**Surface energy and band gap for a set of films that contain lead**

The table below lists the surface energy and band gap of 11 films that contain lead, calculated with PBEsol in Quantum ESPRESSO 7.5.

<table>
<tr><th>crystal</th><th>crystal structure</th><th>film</th><th>surface energy (J/m²)</th><th>band gap (eV)</th></tr>
<tr><td>PbF2(001)</td><td>P4_12_12</td><td>6.0 Å</td><td>0.35</td><td>3.9</td></tr>
<tr><td>Pb5Te2Se2S(010)</td><td>R3m</td><td>4.4 Å</td><td>0.26</td><td>1.4</td></tr>
<tr><td>Ti3Pb(0001)</td><td>P6_3/mmc</td><td>7.1 Å</td><td>1.67</td><td>0.0</td></tr>
<tr><td>PtPb4(101)</td><td>P4/nbm</td><td>8.9 Å</td><td>0.55</td><td>0.0</td></tr>
<tr><td>ZnPbS2(11-20)</td><td>R3m</td><td>7.8 Å</td><td>0.31</td><td>1.7</td></tr>
<tr><td>CdPb3S4(11-20)</td><td>R-3m</td><td>6.1 Å</td><td>0.52</td><td>0.3</td></tr>
<tr><td>Pb3Se2S(100)</td><td>Immm</td><td>4.3 Å</td><td>0.27</td><td>1.6</td></tr>
<tr><td>PbBi(001)</td><td>rock salt</td><td>9.6 Å</td><td>0.34</td><td>0.0</td></tr>
<tr><td>Pb4SeS3(11-20)</td><td>R-3m</td><td>6.3 Å</td><td>0.63</td><td>0.0</td></tr>
<tr><td>RhPb(10-10)</td><td>P6/mmm</td><td>13.1 Å</td><td>1.08</td><td>0.0</td></tr>
<tr><td>SnPb4TeS4(11-20)</td><td>R3m</td><td>4.2 Å</td><td>0.25</td><td>1.4</td></tr>
</table>

Where a crystal has a larger band gap than another, its surface energy is in most cases lower. Exceptions exist, such as PbF2(001) compared with Pb5Te2Se2S(010). The band gap of PbF2(001) (3.9 eV) is larger than that of Pb5Te2Se2S(010) (1.4 eV), but its surface energy (0.35 J/m²) is higher than 0.26 J/m². The 6 crystals that contain sulfur have a mean surface energy of 0.37 J/m². For the remaining crystals it is 0.80 J/m².